Below are the band gaps for 8 crystals of space group Pm, calculated with PBEsol as implemented in GPAW 26.7.0. These calculations start from structures that had already been relaxed with rVV10. The mean atomic mass in the table is not a calculated result but follows directly from the formula.

\begin{tabular}{lrr}
\hline
crystal & band gap (eV) & mean atomic mass (u) \\
\hline
ZrWMo2Te8 & 0.00 & 124 \\
ZrMo3Te8 & 0.00 & 117 \\
Cd3SnTe2Se2 & 0.00 & 109 \\
Sn4Te2SeS & 0.55 & 105 \\
Ge4Te3S & 0.38 & 88 \\
Ge3SnTeSe3 & 0.34 & 88 \\
Ge4Se3S & 0.94 & 70 \\
WMoO6 & 1.37 & 47 \\
\hline
\end{tabular}

The mean atomic mass and the band gap broadly run against each other here: where the first is higher, the second is usually smaller. The trend breaks for Sn4Te2SeS relative to Ge3SnTeSe3, where a higher mean atomic mass (105 u rather than 88 u) comes with a band gap that is larger, namely 0.55 eV rather than 0.34 eV.